### Calculated densities of states near the Fermi level for crystals that contain gallium

I calculated the densities of states near the Fermi level for 12 crystals that contain gallium with PBEsol, using FLEUR, and put the results in the table below. For the geometries, I used structures that had already been relaxed with LDA, a different method. The mean atomic mass isn't a calculated result. It follows directly from the formula.

| crystal | mean atomic mass (u) | DOS within 0.2 eV of the Fermi level (states/eV per atom) |
|---|---|---|
| Ti3Ga3In2 (P-6m2) | 73 | 0.7 |
| Ga2SeO2 (I4/mmm) | 50 | 0.2 |
| Ga3Te (Fm-3m) | 84 | 0.5 |
| La2ZnGaAg4 (R-3m) | 106 | 0.5 |
| GaSi (I-4m2) | 49 | 0.4 |
| Y3Ga3In2 (P-6m2) | 88 | 0.9 |
| ZrGaIr4 (F-43m) | 155 | 1.0 |
| GaIn2AsP2 (P-3m1) | 73 | 0.5 |
| Ba2GaFeO4F2 (I4/mmm) | 50 | 0.4 |
| Ga2InAs2N (P3m1) | 70 | 0.1 |
| GaBi (NiAs type) | 139 | 0.6 |
| Zr3Ga3In2 (P-6m2) | 89 | 0.6 |

The density of states near the Fermi level ranges from 0.1 states/eV per atom for Ga2InAs2N up to 1.0 states/eV per atom for ZrGaIr4. Crystals with a higher density of states near the Fermi level mostly have a higher mean atomic mass as well, though not in every case. It doesn't hold for Ti3Ga3In2 and La2ZnGaAg4. With 0.7 states/eV per atom against 0.5 states/eV per atom, Ti3Ga3In2 has the higher density of states near the Fermi level of the two, yet its mean atomic mass (73 u) is lower than that of La2ZnGaAg4 (106 u).